## Electronic permittivity, Debye temperature and elastic constant C12 of crystals that contain sulfur

For 10 crystals that contain sulfur, the electronic permittivity, Debye temperature and elastic constant C12 were obtained from PBEsol calculations in the unnamed plane-wave code and are collected in the following table.

```
crystal     structure  electronic relative permittivity  elastic Debye temperature (K)  C12 (GPa)
AlGaS3            R-3                               9.0                          428.0         77
AlGaAg2S4         I-4                               6.8                          269.7         66
Mg2ZnHgS4       I-42m                               5.7                          265.2         57
LiCdAgSiS4        I-4                               5.8                          270.8         51
ZnBe3SeS3         R3m                               5.8                          500.3         49
MgS         rock salt                               5.5                          573.7         41
LiMg2GaS4       I-42m                               4.5                          335.8         40
Li2BeSnS4         I-4                               5.3                          339.6         30
Na2GaInS4         I-4                               4.7                          214.2         29
Na3TaSe3S         R3m                               2.5                          109.9          4
```

- The highest electronic permittivity in the table is found for AlGaS3 (9.0), and the lowest for Na3TaSe3S (2.5).
- A tendency for the elastic constant C12 to be higher in crystals whose electronic permittivity is higher can be seen in the table.
- An exception is found for ZnBe3SeS3 and Mg2ZnHgS4. The electronic permittivity of ZnBe3SeS3 is higher (5.8 against 5.7), yet its elastic constant C12 is lower (49 GPa against 57 GPa).